**Summary of maximum atomic spin moment, surface energy, work function and density of states near the Fermi level for films with (100) faces**

Calculated values of maximum atomic spin moment, surface energy, work function and density of states near the Fermi level are given below for 12 films with (100) faces. All calculations used PBEsol and were run in VASP 6.6.1.

```json
[
  {"crystal": "CoIr2(100)", "crystal structure": "Immm", "film": "5.3 Å", "max. spin moment of an atom (μB)": 1.69, "surface energy (J/m²)": 3.201, "work function (eV)": 5.002, "DOS within 0.2 eV of the Fermi level (states/eV per atom)": 1.481},
  {"crystal": "Fe2Ni(100)", "crystal structure": "C2/m", "film": "12.3 Å", "max. spin moment of an atom (μB)": 2.77, "surface energy (J/m²)": 2.417, "work function (eV)": 4.990, "DOS within 0.2 eV of the Fermi level (states/eV per atom)": 0.952},
  {"crystal": "Fe2CoNi(100)", "crystal structure": "Pmma", "film": "5.3 Å", "max. spin moment of an atom (μB)": 2.89, "surface energy (J/m²)": 2.765, "work function (eV)": 4.790, "DOS within 0.2 eV of the Fermi level (states/eV per atom)": 1.182},
  {"crystal": "Co4Pd3(100)", "crystal structure": "C2/m", "film": "15.6 Å", "max. spin moment of an atom (μB)": 1.90, "surface energy (J/m²)": 2.262, "work function (eV)": 4.772, "DOS within 0.2 eV of the Fermi level (states/eV per atom)": 1.036},
  {"crystal": "CoPdGe(100)", "crystal structure": "P4/nmm", "film": "5.4 Å", "max. spin moment of an atom (μB)": 1.00, "surface energy (J/m²)": 1.841, "work function (eV)": 4.740, "DOS within 0.2 eV of the Fermi level (states/eV per atom)": 1.037},
  {"crystal": "Ni5Pd(100)", "crystal structure": "C2/m", "film": "7.5 Å", "max. spin moment of an atom (μB)": 0.79, "surface energy (J/m²)": 2.408, "work function (eV)": 4.654, "DOS within 0.2 eV of the Fermi level (states/eV per atom)": 1.732},
  {"crystal": "CoPd(100)", "crystal structure": "Pmmn", "film": "7.9 Å", "max. spin moment of an atom (μB)": 2.05, "surface energy (J/m²)": 2.129, "work function (eV)": 4.600, "DOS within 0.2 eV of the Fermi level (states/eV per atom)": 1.097},
  {"crystal": "Mn2AlB2(100)", "crystal structure": "Cmmm", "film": "7.2 Å", "max. spin moment of an atom (μB)": 2.45, "surface energy (J/m²)": 3.563, "work function (eV)": 4.585, "DOS within 0.2 eV of the Fermi level (states/eV per atom)": 0.614},
  {"crystal": "Mn2CrSe3(100)", "crystal structure": "Immm", "film": "3.7 Å", "max. spin moment of an atom (μB)": 4.17, "surface energy (J/m²)": 0.577, "work function (eV)": 4.455, "DOS within 0.2 eV of the Fermi level (states/eV per atom)": 0.424},
  {"crystal": "MnCuAs(100)", "crystal structure": "P4/nmm", "film": "3.5 Å", "max. spin moment of an atom (μB)": 3.06, "surface energy (J/m²)": 1.127, "work function (eV)": 4.322, "DOS within 0.2 eV of the Fermi level (states/eV per atom)": 0.715},
  {"crystal": "CaFe2P2(100)", "crystal structure": "I4/mmm", "film": "3.8 Å", "max. spin moment of an atom (μB)": 1.77, "surface energy (J/m²)": 1.962, "work function (eV)": 3.821, "DOS within 0.2 eV of the Fermi level (states/eV per atom)": 0.904},
  {"crystal": "RbMnSb(100)", "crystal structure": "P4/nmm", "film": "11.5 Å", "max. spin moment of an atom (μB)": 3.86, "surface energy (J/m²)": 0.413, "work function (eV)": 2.549, "DOS within 0.2 eV of the Fermi level (states/eV per atom)": 0.723}
]
```

For density of states near the Fermi level, the extremes are Ni5Pd(100) at 1.732 states/eV per atom and Mn2CrSe3(100) at 0.424 states/eV per atom, the former being the highest and the latter the lowest in the table. There is a general tendency for the maximum atomic spin moment to be smaller where the density of states near the Fermi level is higher.

Fe2CoNi(100) and CaFe2P2(100) are an exception: the density of states near the Fermi level of Fe2CoNi(100) is higher (1.182 states/eV per atom against 0.904 states/eV per atom), but its maximum atomic spin moment of 2.89 μB is larger than that of CaFe2P2(100) (1.77 μB). The 4 crystals that contain manganese have a mean density of states near the Fermi level of 0.619 states/eV per atom, against 1.178 states/eV per atom for the remainder.